**Values of electron affinity and ionisation energy calculated for sheets that contain tungsten**

The table lists the electron affinity and ionisation energy of 9 sheets that contain tungsten, calculated with LDA in GPAW 26.7.0. Structural relaxation preceded these calculations and used r2SCAN+D3(BJ).

```
crystal          form  electron affinity (eV)  ionisation energy (eV)
WMo3S8   single layer                    4.46                     6.1
Cu2WS4       4 layers                    4.44                     5.9
W2MoS6   single layer                    4.37                     6.1
WS2          4 layers                    4.29                     5.4
WMoSe4       2 layers                    4.11                     5.3
W2SeS3   single layer                    4.04                     5.8
WMoSe3S      2 layers                    3.99                     5.1
W2TeS3       2 layers                    3.66                     4.5
WSeS         2 layers                    3.63                     4.7
```

Crystals with a larger electron affinity tend to have a higher ionisation energy as well. Cu2WS4 is an exception: its electron affinity is larger than that of W2MoS6 (4.44 eV against 4.37 eV), yet its ionisation energy is lower (5.9 eV against 6.1 eV).

The 4 crystals that contain selenium have a mean electron affinity of 3.94 eV, the others one of 4.24 eV. Among these crystals, the electron affinity is largest for WMo3S8 (4.46 eV) and smallest for WSeS (3.63 eV).